Films that contain sulfur: mean nearest-neighbour distance and surface energy

The following table gives the mean nearest-neighbour distance and surface energy of 14 films that contain sulfur, as calculated with MACE-MPA-0 in MACE 0.3.16.

```
crystal         crystal structure    film  mean nearest-neighbour distance (Å)  surface energy (J/m²)
Hf2S(10-10)              P6_3/mmc  11.6 Å                               2.5965                   1.77
Sc3S2(11-20)                 R-3m   3.6 Å                               2.5110                   1.03
BaS(110)                rock salt  15.7 Å                               3.1420                   0.66
CoAuAs2S2(100)               P2_1  11.8 Å                               2.3348                   0.59
NiS(10-10)              NiAs type   6.0 Å                               2.3306                   0.53
ZnGa2S4(101)                I-42m  14.0 Å                               2.2706                   0.45
SnS2(110)                   I-42d  13.0 Å                               2.3803                   0.42
ZnCuS2(010)                Pmc2_1  13.0 Å                               2.2778                   0.39
Cd5SeS4(100)                 Imm2   6.2 Å                               2.5328                   0.35
TiSnS4(110)                  Imma   7.6 Å                               2.4145                   0.32
Pb3Te2S(100)               I4/mmm  11.1 Å                               3.0270                   0.24
MgCd4Te4S(010)                 Cm   9.1 Å                               2.6964                   0.19
In2S3(0001)                  R-3c   8.9 Å                               2.6074                   0.00
GaCuSO(11-20)                P3m1   6.9 Å                               2.0332                  −0.07
```

Among these crystals, GaCuSO(11-20) had the smallest mean nearest-neighbour distance (2.0332 Å) and BaS(110) the largest (3.1420 Å). Within this set of crystals, the mean nearest-neighbour distance and the surface energy showed no clear connection. Although the mean nearest-neighbour distance of Hf2S(10-10), 2.5965 Å, was close to that of In2S3(0001), 2.6074 Å, their surface energy differed markedly, at 1.77 J/m² and 0.00 J/m².